# Calculated values of density, volume per atom and minimum optical phonon frequency for crystals that contain oxygen

We calculate the density, volume per atom and minimum optical phonon frequency of 7 crystals that contain oxygen with MACE-MPA-0 in MACE 0.3.16, and the table below gives the results.

```
crystal    structure  density (g/cm³)  volume per atom (Å³)  min. optical phonon at Γ (cm⁻¹)
TiTaPb2O6      Fm-3m            9.255                  13.3                            -79.2
Sn3PbO8         Cmmm            7.302                  13.1                             84.8
BaNaCePO6      F-43m            5.472                  13.0                             79.4
KNaTaNbO6         R3            4.877                  14.7                            118.8
Nb2GeO6           R3            4.640                  14.1                             36.1
Ba3ZnP2O      P4/mmm            4.232                  31.1                           -128.2
Si3CO8          Fmm2            1.976                  15.7                           -162.1
```

In most cases, a higher density goes with a smaller volume per atom. TiTaPb2O6 and BaNaCePO6 go against this tendency: TiTaPb2O6 has the higher density (9.255 g/cm³ against 5.472 g/cm³), yet its volume per atom is larger, 13.3 Å³ against 13.0 Å³. The mean atomic mass of TiTaPb2O6 is 73.9 u, while that of BaNaCePO6 is 42.7 u. This difference outweighs the larger volume per atom of TiTaPb2O6 and makes it the denser crystal. The density ranges from 1.976 g/cm³ for Si3CO8 to 9.255 g/cm³ for TiTaPb2O6. We list imaginary phonon frequencies as negative numbers in the table. Where one appears, the structure is not stable in this form.